We calculate the elastic constant C13 and transverse speed of sound of 13 crystals of space group R-3m with SevenNet-l3i5, using SevenNet, and collect the results in the table below.

```
crystal      C13 (GPa)  transverse speed of sound (km/s)
Mg2Sc3AlO8        83.3                             4.571
TiNiSi4           89.9                             2.946
GeSnN2           166.5                             2.856
Ta2Al3Co         113.2                             2.848
BaPd4O8           29.9                             2.399
NaTaP2            54.0                             2.216
Mn3Ni3Ge2         86.2                             2.028
KInSe2            18.5                             1.820
LuTeF             27.9                             1.702
CdPbSe2           46.0                             1.678
InCd2N            42.9                             1.402
Cs4NbAlBr12        4.2                             0.904
Cs4NbGaBr12        4.1                             0.902
```

- Mg2Sc3AlO8 has the highest transverse speed of sound in the table (4.571 km/s), and Cs4NbGaBr12 has the lowest transverse speed of sound (0.902 km/s).
- The transverse speed of sound mostly increases along with the elastic constant C13: a higher elastic constant C13 usually comes with a higher transverse speed of sound.
- The tendency does not hold for Ta2Al3Co and Mg2Sc3AlO8. With an elastic constant C13 of 113.2 GPa, Ta2Al3Co exceeds Mg2Sc3AlO8 (83.3 GPa) in this respect, but its transverse speed of sound of 2.848 km/s is lower than that of Mg2Sc3AlO8, which is 4.571 km/s.